## Table of maximum zone-centre phonon frequency without LO shift, effective electron mass and lattice parameter a for crystals of space group P3m1

The following table gathers 10 crystals of space group P3m1, together with their maximum zone-centre phonon frequency without LO shift, effective electron mass and lattice parameter a as calculated at the rev-vdW-DF2 level in CP2K 2026.2.

| crystal | max. phonon at Γ, no LO shift (cm⁻¹) | electron mass (mₑ) | a (Å) |
|---|---|---|---|
| HfTiS4 | 346.46 | 0.943 | 3.52 |
| PtSnS4 | 342.34 | 0.545 | 3.65 |
| K2Sn2SbP | 262.48 | 0.523 | 4.28 |
| Hf2Se3S | 301.13 | 0.479 | 3.71 |
| K2Pb2SbP | 231.83 | 0.339 | 4.45 |
| Ag2PbSbI | 151.87 | 0.232 | 4.66 |
| SrAlGeH | 1208.30 | 0.224 | 4.27 |
| ScInN2 | 557.30 | 0.199 | 3.56 |
| Ag2PbPI | 269.56 | 0.163 | 4.40 |
| ZnCd3Te4 | 168.55 | 0.045 | 4.59 |

If you plot the lattice parameter a against the maximum zone-centre phonon frequency without LO shift, most points follow a falling trend, so a higher maximum zone-centre phonon frequency without LO shift usually means a smaller lattice parameter a. Contrary to this tendency, SrAlGeH has a higher maximum zone-centre phonon frequency without LO shift than HfTiS4 (1208.30 cm⁻¹ against 346.46 cm⁻¹), while its lattice parameter a is larger (4.27 Å against 3.52 Å). Of all the crystals here, SrAlGeH has the highest maximum zone-centre phonon frequency without LO shift (1208.30 cm⁻¹), while Ag2PbSbI has the lowest (151.87 cm⁻¹).